Computed volume per atom, formation energy and maximum zone-centre phonon frequency without LO shift of selected crystals of space group I-4m2

The following table summarises volume per atom, formation energy and maximum zone-centre phonon frequency without LO shift for 9 crystals of space group I-4m2. The values were computed in UPET at the PET-MAD-S 1.6 level.

\begin{tabular}{lrrr}
\hline
crystal & volume per atom (Å³) & formation energy (eV/atom) & max. phonon at Γ, no LO shift (cm⁻¹) \\
\hline
Ti4CN2 & 10.986 & -1.55 & 642.1 \\
Y2AlInN4 & 12.768 & -1.18 & 608.1 \\
MgZn4S5 & 20.159 & -1.15 & 404.0 \\
GaGeSbS4 & 21.308 & -0.25 & 290.1 \\
Zn3Hg2SeS4 & 22.616 & -0.68 & 305.9 \\
In2CuAsS2 & 23.476 & -0.54 & 302.7 \\
YInMoSiS8 & 24.351 & -0.84 & 537.9 \\
Si3GeSn2 & 25.307 & 0.14 & 368.5 \\
SnBi2Te2S2 & 29.792 & -0.18 & 227.9 \\
\hline
\end{tabular}

At the ends of the range of the volume per atom stand SnBi2Te2S2 (29.792 Å³) and Ti4CN2 (10.986 Å³). The formation energy and the volume per atom tend to rise together, with a higher formation energy usually accompanied by a larger volume per atom. One departure from this is found for GaGeSbS4 compared with YInMoSiS8. The formation energy is higher for GaGeSbS4 (−0.25 eV/atom against −0.84 eV/atom), but the volume per atom is smaller (21.308 Å³ against 24.351 Å³).